The ionisation energy, minimum direct gap and electron affinity given below for 10 films that contain zinc were obtained from r2SCAN calculations performed with VASP. All calculations used structures that had been relaxed beforehand with PBE.

```
crystal           crystal structure    film  ionisation energy (eV)  minimum direct gap (eV)  electron affinity (eV)
Zn4CdSe5(11-20)                 R3m   6.2 Å                    5.98                      2.2                     3.8
ZnTe(11-20)                wurtzite  10.9 Å                    5.57                      2.3                     3.2
ZnGeAs2(110)                  I-42d  10.2 Å                    5.20                      0.9                     4.6
ZnO(10-10)                 wurtzite   8.5 Å                    6.04                      1.4                     4.7
MgZnO2(11-20)                   R3m   4.9 Å                    5.73                      2.6                     3.2
MgZn2HgO4(11-20)               P3m1   8.4 Å                    5.88                      1.0                     4.9
ZnSnSb2(110)                  I-42d   9.0 Å                    4.74                      0.8                     4.5
ZnS(11-20)                      R3m   7.7 Å                    6.46                      3.1                     3.4
ZnCdTe2(11-20)                  R3m   9.0 Å                    5.57                      1.9                     3.6
CaZn2Sb2(10-11)               P-3m1   3.5 Å                    4.47                      1.2                     3.4
```

As a rule, though not in every case, the minimum direct gap is smaller for crystals whose electron affinity is larger. Zn4CdSe5(11-20) and CaZn2Sb2(10-11) provide a counterexample. The electron affinity of Zn4CdSe5(11-20) is larger (3.8 eV against 3.4 eV), but the minimum direct gap of Zn4CdSe5(11-20) is larger (2.2 eV against 1.2 eV). ZnO(10-10) and ZnSnSb2(110) also run counter to the trend: although the electron affinity of ZnO(10-10) is larger (4.7 eV compared with 4.5 eV), its minimum direct gap, at 1.4 eV, is larger than that of ZnSnSb2(110), at 0.8 eV. Across the table, the minimum direct gap is largest for ZnS(11-20) (3.1 eV) and smallest for ZnSnSb2(110) (0.8 eV).